Calculations with LDA (VWN) in FLEUR provide the densities of states near the Fermi level of 9 crystals of two elements, which are set out in the table below. The crystal structures used in these calculations had previously been relaxed with PBE. It should be kept in mind that the mean atomic mass is determined by the formula and is not an outcome of the calculations.

| crystal | structure | mean atomic mass (u) | DOS within 0.2 eV of the Fermi level (states/eV per atom) |
|---|---|---|---|
| NiPt | P2 | 126.9 | 1.687 |
| FeRu | CsCl type | 78.5 | 1.427 |
| ZrZn2 | cubic Laves | 74.0 | 1.276 |
| PtRu4 | P-3m1 | 119.9 | 0.984 |
| LaTe | rock salt | 133.3 | 0.748 |
| YS | rock salt | 60.5 | 0.465 |
| Al2Cu | I4/mcm | 39.2 | 0.348 |
| HfBe5 | P6/mmm | 37.3 | 0.235 |
| YBi | rock salt | 148.9 | 0.153 |

Of all the crystals listed, NiPt shows the highest density of states near the Fermi level (1.687 states/eV per atom), while the lowest density of states near the Fermi level belongs to YBi (0.153 states/eV per atom). In this table, the mean atomic mass and the density of states near the Fermi level do not appear to be related in any clear way.